I calculated the effective hole mass and band gap of 7 crystals that contain tungsten with PBE, using CP2K, and the values are collected below. I used structures that had been relaxed beforehand with rev-vdW-DF2. I list the mean atomic mass for reference. It comes from the formula, not from the calculations.

```
crystal	structure	hole mass (mₑ)	band gap (eV)	mean atomic mass (u)
WMo2O6	P3m1	0.526	0.407	52
WMoO4	P-6m2	0.508	0.390	57
HgWSeO6	P-42_1m	1.732	2.154	62
WMoS4	P-3m1	0.758	0.899	68
W3MoTe2SeS5	Pm	0.969	0.885	95
W3MoTe3S5	Pm	1.564	0.809	99
WMoTe2Se2	P-6m2	0.616	0.430	115
```

Most crystals with a larger band gap also have a larger effective hole mass. One exception is WMoS4: its band gap is larger than that of W3MoTe3S5 (0.899 eV against 0.809 eV), yet its effective hole mass is smaller (0.758 mₑ against 1.564 mₑ). At the top of the range in effective hole mass is HgWSeO6 with 1.732 mₑ, at the bottom WMoO4 with 0.508 mₑ.